Films that contain vanadium: band gap and ionisation energy

Each row of the table belongs to one of 15 films that contain vanadium and shows its band gap and ionisation energy, as GPAW 26.7.0 calculates them with PBEsol.

```
crystal,crystal structure,film,band gap (eV),ionisation energy (eV)
NbVBi2O8(100),I-4m2,7.4 Å,2.987,7.22
NaVO3(001),C2/c,11.1 Å,2.965,6.86
LuVO4(001),I4_1/a,5.5 Å,2.932,7.42
MgV2O6(110),C2/m,6.5 Å,2.533,7.51
YVPb2O6(010),Amm2,9.3 Å,2.320,6.08
NbVO5(010),Cm,5.6 Å,1.773,6.58
TaVO5(010),P2_1/m,7.4 Å,1.681,6.66
LaVN2F2(110),Imma,10.7 Å,1.470,5.47
Ta2VN5(001),–,"10 Å, V at the surface",0.925,5.54
VGaC2(11-20),R3m,6.6 Å,0.479,4.39
VAlC2(11-20),P6_3mc,4.9 Å,0.411,4.55
CsVBr3(11-20),P6_3/mmc,7.5 Å,0.315,3.01
VZn2BAs4(100),I-4,5.3 Å,0.265,4.82
KVSe2(001),C2/c,5.2 Å,0.229,3.96
Ti3V2O10(001),–,"7 Å, V at the surface",0.221,5.17
```

The lowest ionisation energy belongs to CsVBr3(11-20) (3.01 eV), the highest ionisation energy to MgV2O6(110) (7.51 eV). As a rule, the band gap is larger where the ionisation energy is higher. Compare Ti3V2O10(001) with VGaC2(11-20): the ionisation energy is 5.17 eV for Ti3V2O10(001) and 4.39 eV for VGaC2(11-20), while the band gap is 0.221 eV and 0.479 eV. So the crystal with the higher ionisation energy here has the smaller band gap. On average, the ionisation energy is 6.69 eV for the 8 crystals that contain oxygen and 4.53 eV for the rest.